### Change in volume per atom and density of states near the Fermi level for a set of tin-doped crystals

We report here the change in volume per atom and density of states near the Fermi level of 16 tin-doped crystals. Each value comes from a PBEsol calculation run in VASP.

```
crystal	crystal structure	defect	change in volume (%)	DOS within 0.4 eV of the Fermi level (states/eV per atom)
AlGa2AsN2	P3m1	Sn-doped, cell of 24 atoms	4.812	0.2
CoNi3Si8	I4/mmm	Sn-doped, cell of 24 atoms	3.499	0.2
TiMoN2	P-6m2	Sn-doped, cell of 36 atoms	2.676	0.4
Cr3Si	Pm-3n	Sn-doped, cell of 32 atoms	2.436	0.7
Ga	Cmce	Sn-doped, cell of 32 atoms	1.965	0.2
ZrHfAl4C5	R3m	Sn-doped, cell of 33 atoms	1.881	0.1
Ga3AsPN	P3m1	Sn-doped, cell of 24 atoms	1.788	0.1
BaCu2AsP	I4mm	Sn-doped, cell of 25 atoms	1.404	0.4
TaAl5CuMo	P4/mmm	Sn-doped, cell of 32 atoms	1.166	0.3
GaInAsN	P3m1	Sn-doped, cell of 32 atoms	0.621	0.1
Ba2Cu2SbP	P-6m2	Sn-doped, cell of 24 atoms	0.477	0.3
Zr2TaC2N	I4/mmm	Sn-doped, cell of 30 atoms	0.266	0.3
Li6Tl5Cd	P3m1	Sn-doped, cell of 36 atoms	-0.207	0.3
Tl	hcp	Sn-doped, cell of 36 atoms	-0.296	0.4
LiBi	P4/mmm	Sn-doped, cell of 32 atoms	-0.708	0.3
MgCuBi	half-Heusler	Sn-doped, cell of 24 atoms	-1.190	0.2
```

For these crystals, knowing the density of states near the Fermi level says little about the change in volume per atom. Crystals that contain aluminium, of which there are 3, show a mean change in volume per atom of 2.620 %, while the other crystals average 0.979 %. The largest change in volume per atom in the table belongs to Sn-doped AlGa2AsN2, at 4.812 %, and the smallest to Sn-doped MgCuBi, at -1.190 %.